The density and volume per atom of crystals that contain nickel

The following table gives the calculated density and volume per atom of 15 crystals that contain nickel. The calculations were carried out with PBE in the unnamed plane-wave code.

| crystal | structure | density (g/cm³) | volume per atom (Å³) |
|---|---|---|---|
| TiNiO3 | R3c | 5.0 | 10.2 |
| CsNiAs2Te7 | C2 | 5.2 | 36.2 |
| Al7In2Ni6 | R3 | 5.8 | 14.8 |
| LiLa2NiSb4 | P-4m2 | 6.9 | 25.2 |
| NiSn4 | Ccce | 7.6 | 23.5 |
| Al2In7Ni6 | R3 | 7.7 | 17.4 |
| Ni4SiGe3 | R3 | 7.8 | 12.8 |
| NiGe | Pnma | 7.9 | 13.7 |
| Al12Ni2Rh6IrRu3 | Fmm2 | 8.1 | 13.3 |
| FeNi | CsCl type | 8.2 | 11.6 |
| FeCo2Ni | Pmm2 | 8.7 | 11.1 |
| NiCu3 | Fm-3m | 8.9 | 11.7 |
| Ni7Sn4 | P-6m2 | 9.0 | 14.9 |
| NiRu5 | Pmn2_1 | 11.7 | 13.4 |
| Hf3Ni4 | R-3 | 11.9 | 15.4 |

Among the crystals listed, Hf3Ni4 has the highest density, at 11.9 g/cm³, whereas the lowest density, 5.0 g/cm³, belongs to TiNiO3. For these crystals, knowledge of the density gives no clear indication of the volume per atom. The density follows directly from two quantities, the mean atomic mass and the volume per atom. Their quotient, formed with the mass in u and the volume in Å³, is converted to g/cm³ by the factor 1.6605.